This table contains 8 crystals of space group Amm2 that contain phosphorus with their longitudinal speed of sound and formation energy, calculated with PET-OMat-S in UPET.

| crystal | longitudinal speed of sound (km/s) | formation energy (eV/atom) |
|---|---|---|
| B4PN3 | 13.15 | -0.5844 |
| MnFe2Co3P3 | 6.73 | -0.5654 |
| TaNbMoP3 | 6.60 | -0.8445 |
| Al8As5P3 | 6.37 | -0.5308 |
| TaCr2WP4 | 6.24 | -0.5229 |
| Al2Ga2AsP3 | 6.23 | -0.4874 |
| Al2In2SbP3 | 5.00 | -0.2947 |
| In8As5P3 | 4.19 | -0.2281 |

A higher longitudinal speed of sound mostly goes with a lower formation energy. The tendency does not hold for B4PN3 compared with TaNbMoP3. Although B4PN3 has the higher longitudinal speed of sound (13.15 km/s, against 6.60 km/s for TaNbMoP3), its formation energy of -0.5844 eV/atom is higher than the -0.8445 eV/atom of TaNbMoP3. Among the crystals listed, formation energy is highest for In8As5P3 and lowest for TaNbMoP3, with -0.2281 eV/atom and -0.8445 eV/atom respectively. For MnFe2Co3P3 and TaNbMoP3, longitudinal speed of sound is nearly the same, 6.73 km/s and 6.60 km/s. Formation energy, at -0.5654 eV/atom and -0.8445 eV/atom, is clearly different.